Crystals that contain tantalum: minimum optical phonon frequency, density, bulk modulus and shear modulus

Unnamed-code calculations with PBE supplied the minimum optical phonon frequency, density, bulk modulus and shear modulus of the 13 crystals that contain tantalum tabulated below.

```json
[
  {"crystal": "Rb2TaCl6", "structure": "Fm-3m", "min. optical phonon at Γ (cm⁻¹)": 26.1, "density (g/cm³)": 3.42, "bulk modulus (GPa)": 10, "shear modulus (GPa)": 5.1},
  {"crystal": "TaWSe8", "structure": "P422", "min. optical phonon at Γ (cm⁻¹)": -88.3, "density (g/cm³)": 7.18, "bulk modulus (GPa)": 48, "shear modulus (GPa)": 24.9},
  {"crystal": "Li2TaVO6", "structure": "R-3", "min. optical phonon at Γ (cm⁻¹)": -249.0, "density (g/cm³)": 5.62, "bulk modulus (GPa)": 149, "shear modulus (GPa)": 97.4},
  {"crystal": "TaAlCu2", "structure": "P4mm", "min. optical phonon at Γ (cm⁻¹)": 117.4, "density (g/cm³)": 9.77, "bulk modulus (GPa)": 150, "shear modulus (GPa)": 65.0},
  {"crystal": "K2TaVO6", "structure": "P4/mmm", "min. optical phonon at Γ (cm⁻¹)": -563.8, "density (g/cm³)": 5.52, "bulk modulus (GPa)": 178, "shear modulus (GPa)": 120.2},
  {"crystal": "Ta2AsP", "structure": "Imm2", "min. optical phonon at Γ (cm⁻¹)": 126.6, "density (g/cm³)": 11.61, "bulk modulus (GPa)": 189, "shear modulus (GPa)": 106.7},
  {"crystal": "Ta4Co7Ge6", "structure": "Im-3m", "min. optical phonon at Γ (cm⁻¹)": 11.2, "density (g/cm³)": 11.31, "bulk modulus (GPa)": 201, "shear modulus (GPa)": 87.5},
  {"crystal": "HfTaN", "structure": "P4/nmm", "min. optical phonon at Γ (cm⁻¹)": 80.3, "density (g/cm³)": 14.13, "bulk modulus (GPa)": 207, "shear modulus (GPa)": 78.4},
  {"crystal": "TaCo3", "structure": "Cu3Au type", "min. optical phonon at Γ (cm⁻¹)": 165.8, "density (g/cm³)": 12.36, "bulk modulus (GPa)": 248, "shear modulus (GPa)": 141.1},
  {"crystal": "TaRh3", "structure": "Cu3Au type", "min. optical phonon at Γ (cm⁻¹)": 121.3, "density (g/cm³)": 13.79, "bulk modulus (GPa)": 263, "shear modulus (GPa)": 153.0},
  {"crystal": "TiTaN2", "structure": "P-3m1", "min. optical phonon at Γ (cm⁻¹)": 186.5, "density (g/cm³)": 10.22, "bulk modulus (GPa)": 288, "shear modulus (GPa)": 198.8},
  {"crystal": "TaNb2CN2", "structure": "Imm2", "min. optical phonon at Γ (cm⁻¹)": 98.5, "density (g/cm³)": 10.19, "bulk modulus (GPa)": 291, "shear modulus (GPa)": 152.2},
  {"crystal": "HfTa3C4", "structure": "Pm-3m", "min. optical phonon at Γ (cm⁻¹)": 147.6, "density (g/cm³)": 13.90, "bulk modulus (GPa)": 303, "shear modulus (GPa)": 223.1}
]
```

- Of the crystals listed, TiTaN2 has the highest minimum optical phonon frequency, 186.5 cm⁻¹, and K2TaVO6 the lowest, −563.8 cm⁻¹.
- Crystals with a higher minimum optical phonon frequency tend to have a higher bulk modulus as well.
- Compared with K2TaVO6, Rb2TaCl6 has a higher minimum optical phonon frequency, 26.1 cm⁻¹ against −563.8 cm⁻¹. Even so, its bulk modulus of 10 GPa is lower than that of K2TaVO6, 178 GPa.

PBE usually gives volumes slightly larger than measured, and so densities slightly too low. By convention, imaginary phonon frequencies are listed in the table as negative numbers. Any such value indicates that the structure is unstable in this form.